Calculated density, density of states near the Fermi level and mean nearest-neighbour distance for crystals that contain arsenic

We calculated the density, density of states near the Fermi level and mean nearest-neighbour distance of 15 crystals that contain arsenic with PBEsol, using GPAW 26.7.0. The results are listed below.

| crystal | structure | density (g/cm³) | DOS within 0.2 eV of the Fermi level (states/eV per atom) | mean nearest-neighbour distance (Å) |
|---|---|---|---|---|
| Na3SbAs2Cl2 | Fmm2 | 3.6 | 0.371 | 2.7546 |
| SrMgCuAs2 | P3m1 | 4.8 | 0.461 | 2.6622 |
| NaSn2AsBr2 | P-6m2 | 5.0 | 0.130 | 2.9329 |
| KFe2As2 | I4/mmm | 5.3 | 0.826 | 2.5219 |
| GaInBAs3 | P3m1 | 5.4 | 0.068 | 2.3051 |
| Ti2AlAs3 | P-6m2 | 5.5 | 0.467 | 2.5808 |
| Ga2InSb2As | P3m1 | 5.6 | 0.075 | 2.6180 |
| LiCoAs | P4/nmm | 5.6 | 0.729 | 2.4398 |
| CuAsTe2 | P-4m2 | 5.9 | 0.288 | 2.6178 |
| Ga2BiAs | R3m | 6.5 | 0.107 | 2.5379 |
| GaInAs2 | P4/mmm | 6.7 | 0.372 | 2.7831 |
| V4MoAs4C | P3m1 | 7.5 | 0.479 | 2.3891 |
| WMoAs2P2 | Cm | 8.7 | 0.185 | 2.3554 |
| Pb2BiAsO6 | P4/mmm | 9.3 | 0.163 | 2.1703 |
| W4MoAs4C | P3m1 | 13.0 | 0.482 | 2.4537 |

KFe2As2 has the highest density of states near the Fermi level in the table, 0.826 states/eV per atom, and GaInBAs3 has the lowest density of states near the Fermi level, 0.068 states/eV per atom. In this table the density of states near the Fermi level and the density show no clear relation. The 4 crystals that contain gallium have a mean density of states near the Fermi level of 0.155 states/eV per atom, the others a mean of 0.416 states/eV per atom. Whether all of these crystals can be made is not shown by such calculations. Some exist only on paper.